In the table that follows, 7 crystals of two elements are listed together with their Poisson's ratio and volume per atom. These values were not measured but calculated, with PW91 in SIESTA.

| crystal | structure | Poisson's ratio | volume per atom (Å³) |
|---|---|---|---|
| Li3As | Fm-3m | 0.1729 | 14.64 |
| Li3P | Fm-3m | 0.1762 | 13.48 |
| TaIr3 | Cu3Au type | 0.2443 | 15.10 |
| SnSe | rock salt | 0.2549 | 28.47 |
| OsSi | P2_13 | 0.3236 | 13.89 |
| LuIn3 | Cu3Au type | 0.3242 | 24.53 |
| FeCu | P4/mmm | 0.3389 | 11.97 |

The Poisson's ratio ranged from 0.1729 for Li3As to 0.3389 for FeCu. Between the volume per atom and the Poisson's ratio, no clear relation could be made out for these crystals.